Films that contain selenium, calculated mean nearest-neighbour distance and surface energy

The table below holds mean nearest-neighbour distance and surface energy for 8 films that contain selenium. All values were calculated with MACE-MPA-0 using MACE 0.3.16.

\begin{tabular}{lrrrr}
\hline
crystal & crystal structure & film & mean nearest-neighbour distance (Å) & surface energy (J/m²) \\
\hline
TlSe(10-10) & P6\_3/mmc & 17.9 Å & 2.890 & 0.06 \\
GaInTeSe(100) & C2 & 4.2 Å & 2.680 & 0.15 \\
PbSe2(100) & I4/mcm & 12.8 Å & 2.642 & 0.21 \\
TaNbSe8(100) & P422 & 17.6 Å & 2.613 & 0.06 \\
ZnHgSe2(100) & Pna2\_1 & 10.7 Å & 2.501 & 0.18 \\
HfTiSe4(010) & P2\_1/m & 7.7 Å & 2.483 & 0.26 \\
AlInAg2Se4(100) & I-4 & 12.0 Å & 2.472 & 0.51 \\
RuSe2(100) & Pnnm & 12.3 Å & 2.430 & 1.37 \\
\hline
\end{tabular}

Crystals with a larger mean nearest-neighbour distance mostly have a lower surface energy. GaInTeSe(100) and TaNbSe8(100) go against the trend. Mean nearest-neighbour distance: 2.680 Å and 2.613 Å. Surface energy: 0.15 J/m² and 0.06 J/m², so the surface energy of GaInTeSe(100) is higher.